I ran r2SCAN calculations in VASP for 15 crystals that contain silicon and collected their mean nearest-neighbour distance and density in the table below. The mean atomic mass in the table is not a calculated result. It follows directly from the chemical formula.

```
crystal             mean nearest-neighbour distance (Å)  density (g/cm³)  mean atomic mass (u)
Nb3Ir3Si2GeSn (Pm)                               2.4952            10.56                110.29
HfSiGe (F222)                                    2.6650             9.24                 93.07
Ni3PtSi2Ge2 (Pm)                                 2.3365             8.85                 71.57
Zr2NiPtSi4 (Pm)                                  2.4957             7.17                 68.57
VWSi3Ge (Cm)                                     2.5812             8.05                 65.28
SiSe2 (C2)                                       2.2864             3.30                 62.01
HfSiC2 (P6_3mc)                                  1.9655             7.32                 57.65
HfTiMo2Si8 (Pm)                                  2.4898             6.03                 53.58
ZrNbSi4 (F222)                                   2.5951             5.29                 49.41
Cd2SiO4 (I4/mmm)                                 1.9330             7.15                 45.27
La2MgSiO6 (R-3)                                  1.9607             6.41                 42.62
Na2SrSiS4 (I-42m)                                2.3912             2.57                 36.24
Zr3SiO8 (Amm2)                                   1.9118             5.47                 35.81
SiGeO4 (Fmmm)                                    1.6421             2.36                 27.45
Si3N4 (P31c)                                     1.7267             3.19                 20.04
```

I see a tendency for the mean nearest-neighbour distance to follow the mean atomic mass: where the mean atomic mass is higher, the mean nearest-neighbour distance is mostly larger too. One exception is Ni3PtSi2Ge2: its mean atomic mass is higher than that of ZrNbSi4 (71.57 u against 49.41 u), yet its mean nearest-neighbour distance is smaller (2.3365 Å against 2.5951 Å). HfSiGe has the largest mean nearest-neighbour distance in the table, at 2.6650 Å, and SiGeO4 the smallest mean nearest-neighbour distance, at 1.6421 Å.